Density, formation energy and mean nearest-neighbour distance across crystals that contain carbon

We ran MACE-MPA-0 calculations in MACE on 10 crystals that contain carbon, and what you see in the table are the resulting density, formation energy and mean nearest-neighbour distance. The mean atomic mass isn't something we calculated. It follows directly from the formula.

```
crystal,density (g/cm³),formation energy (eV/atom),mean atomic mass (u),mean nearest-neighbour distance (Å)
GePb2C (R3m),8.255,0.929,124.76,2.43
Ge3Pb2C (P3m1),7.198,0.547,107.38,2.33
Ge3C (R3m),5.641,0.458,57.48,2.11
Si4Ge2Pb3C5 (Cm),6.606,0.424,67.09,2.09
Ge5C (I-4m2),5.516,0.340,62.53,2.25
Ta2CN (Pmm2),14.319,-0.679,96.98,2.25
TiTaNbC3 (P3m1),9.066,-0.726,59.63,2.20
Ta5CN4 (R-3m),14.623,-0.893,97.28,2.19
CO2 (I-4m2),2.940,-1.059,14.67,1.40
SiC2O6 (C222),2.687,-1.503,16.46,1.41
```

- For density, the two ends are Ta5CN4 at 14.623 g/cm³ and SiC2O6 at 2.687 g/cm³.
- So density and mean atomic mass tend to rise together, and a higher density generally means a higher mean atomic mass.
- If you compare Ta2CN with GePb2C, it goes against the trend. Ta2CN has the higher density (14.319 g/cm³ against 8.255 g/cm³), and still its mean atomic mass (96.98 u) is lower than that of GePb2C (124.76 u).
- For GePb2C, the atoms are heavier than for Ta2CN, yet the density is lower. Since density is mean atomic mass over volume per atom, the larger volume per atom of GePb2C (25.10 Å³ compared with 11.25 Å³) accounts for this.
- For the density, the 3 crystals that contain tantalum give a mean of 12.669 g/cm³, and all the others a mean of 5.549 g/cm³.